A comparison of Young's modulus and lattice parameter a across crystals with the rock-salt structure that contain tellurium

The Young's modulus and lattice parameter a of 10 crystals with the rock-salt structure that contain tellurium are given in the table below. None of these values is measured: each was calculated with PET-OMAD-S in UPET 0.3.1.

```
crystal  Young's modulus (GPa)  a (Å)
BaTe                        40   6.94
LaTe                        42   6.39
HgTe                        44   6.00
CdTe                        54   5.99
ZnTe                        58   5.66
CaTe                        64   6.29
MgTe                        77   5.90
GeTe                        79   5.90
RhTe                        79   5.43
BeTe                        87   5.30
```

Looking at the Young's modulus, the two ends of the range are BeTe at 87 GPa and BaTe at 40 GPa. There is a general tendency for the lattice parameter a to be smaller where the Young's modulus is higher. CaTe goes against this. Its Young's modulus is higher than that of CdTe (64 GPa against 54 GPa), yet its lattice parameter a is larger (6.29 Å against 5.99 Å). For BeTe 87 GPa, MgTe 77 GPa, CaTe 64 GPa, where one element moves down a group, each step gives a lower value of the Young's modulus.